This table holds calculated band gap, electron affinity and ionisation energy for 7 films that contain gallium. The calculations used optB88-vdW as implemented in SIESTA. The structures used here were first relaxed with PBEsol.

```
crystal          crystal structure    film  band gap (eV)  electron affinity (eV)  ionisation energy (eV)
Ga2InAs3(11-20)               P3m1   6.2 Å          0.383                     4.7                     5.0
GaIn4P5(100)                  Imm2   6.1 Å          0.600                     4.7                     5.3
AlGa2In2P5(010)               Imm2   7.9 Å          1.160                     4.2                     5.3
GaP(11-20)                wurtzite  11.5 Å          1.489                     4.0                     5.5
GaIn3N4(010)                    Cm   6.9 Å          0.747                     4.8                     5.5
AlGaO3(10-11)                  R-3   8.1 Å          2.779                     4.7                     7.4
TaGaO4(110)               I4_1/amd   6.8 Å          3.099                     4.6                     7.7
```

A higher ionisation energy mostly goes with a larger band gap in this table. GaIn3N4(010) has a higher ionisation energy than AlGa2In2P5(010) (5.5 eV against 5.3 eV). Its band gap is nevertheless smaller: 0.747 eV against 1.160 eV.